Below are the energy above the bulk and density of states near the Fermi level of 10 sheets that contain zirconium. The values come from PBE+D3(BJ) calculations done in GPAW, not from measurement.

| crystal | form | energy above the bulk (J/m²) | DOS within 0.2 eV of the Fermi level (states/eV per atom) |
|---|---|---|---|
| ZrTiBr2 | 2 layers | 0.4 | 0.60 |
| ZrMo2S6 | single layer | 0.5 | 0.58 |
| ZrMoSe4 | 2 layers | 0.6 | 0.55 |
| ZrHfNbTe6 | 2 layers | 0.6 | 0.54 |
| ZrMo3Te5Se3 | single layer | 0.6 | 0.52 |
| ZrPbPBr | single layer | 0.4 | 0.42 |
| ZrSnTe4 | 2 layers | 0.5 | 0.36 |
| Zr2HfSnTe8 | 2 layers | 0.5 | 0.33 |
| ZrPtTeSe3 | 2 layers | 0.5 | 0.25 |
| ZrHfTe2S2 | 2 layers | 0.5 | 0.20 |

ZrTiBr2 has the highest density of states near the Fermi level in the table, 0.60 states/eV per atom, and ZrHfTe2S2 the lowest, 0.20 states/eV per atom. We see no clear connection between the energy above the bulk and the density of states near the Fermi level among these crystals. The 6 crystals that contain tellurium have a mean density of states near the Fermi level of 0.37 states/eV per atom, the others one of 0.54 states/eV per atom.